The table below lists the mean nearest-neighbour distance, surface energy and work function of 9 films with (110) faces, all calculated with PBEsol in Quantum ESPRESSO.

\begin{tabular}{lrrrrr}
\hline
crystal & crystal structure & film & mean nearest-neighbour distance (Å) & surface energy (J/m²) & work function (eV) \\
\hline
MoB(110) & I4\_1/amd & 5.5 Å & 2.0376 & 3.17 & 4.82 \\
V(110) & bcc & 8.4 Å & 2.4571 & 2.67 & 4.90 \\
MoB4(110) & Immm & 7.6 Å & 1.8230 & 2.30 & 5.10 \\
Ta2AlCu(110) & Pmmm & 9.2 Å & 2.6940 & 2.29 & 4.69 \\
CoNi2Pd2(110) & I4mm & 3.7 Å & 2.3858 & 2.19 & 5.05 \\
NbAs(110) & I4\_1md & 7.3 Å & 2.5347 & 2.16 & 4.12 \\
CoNiSiGe(110) & Pmm2 & 4.4 Å & 2.3295 & 1.29 & 4.89 \\
Ag(110) & fcc & 10.0 Å & 2.8073 & 1.19 & 4.30 \\
NbVO4(110) & I4\_1md & 7.0 Å & 1.8808 & 1.02 & 5.28 \\
\hline
\end{tabular}

In terms of mean nearest-neighbour distance, MoB4(110) sits at the low end with 1.8230 Å and Ag(110) at the high end with 2.8073 Å. There is a rough trend that the mean nearest-neighbour distance is smaller where the work function is larger. The trend breaks for V(110) and MoB(110). V(110) has a work function of 4.90 eV and MoB(110) one of 4.82 eV, yet the mean nearest-neighbour distance is 2.4571 Å for V(110) and 2.0376 Å for MoB(110), so larger for V(110).